## Defect formation energy, maximum shift of a host atom and maximum gap near the Fermi level of aluminium interstitials

Calculations with PBE in the unnamed plane-wave code gave the defect formation energy, maximum shift of a host atom and maximum gap near the Fermi level of the 9 aluminium interstitials listed here.

\begin{tabular}{lrrrrr}
\hline
crystal & crystal structure & defect & defect formation energy (eV) & max. shift of a host atom (Å) & max. gap near the Fermi level (eV) \\
\hline
ZnAl6SiN8 & Pm & Al interstitial, cell of 33 atoms & 7.14 & 1.048 & 1.514 \\
GaAlN2 & P3m1 & Al interstitial, +2\% biaxial strain in the (0001) plane, cell of 33 atoms & 6.93 & 1.292 & 1.266 \\
YAlGa4N6 & Cm & Al interstitial, cell of 37 atoms & 6.09 & 0.431 & 1.115 \\
Al3BN4 & Cmc2\_1 & Al interstitial, cell of 33 atoms & 5.74 & 0.908 & 1.297 \\
Al3Ga2InN6 & P3m1 & Al interstitial, cell of 49 atoms & 5.46 & 0.328 & 0.561 \\
GaAlP2 & Pmn2\_1 & Al interstitial, cell of 33 atoms & 3.80 & 0.141 & 0.992 \\
MgAlInO4 & R3m & Al interstitial, cell of 29 atoms & 3.40 & 0.886 & 1.940 \\
TaNbAl2Pb4O12 & I4/mmm & Al interstitial, cell of 41 atoms & 2.24 & 0.647 & 1.116 \\
Mg3AlGaO6 & R3m & Al interstitial, cell of 45 atoms & 2.20 & 1.333 & 1.650 \\
\hline
\end{tabular}

Crystals with a larger maximum shift of a host atom tended to have a larger maximum gap near the Fermi level as well. The tendency did not hold for the Al interstitial in GaAlN2 and the Al interstitial in MgAlInO4. With a larger maximum shift of a host atom (1.292 Å against 0.886 Å), the Al interstitial in GaAlN2 nevertheless had the smaller maximum gap near the Fermi level of the two (1.266 eV against 1.940 eV).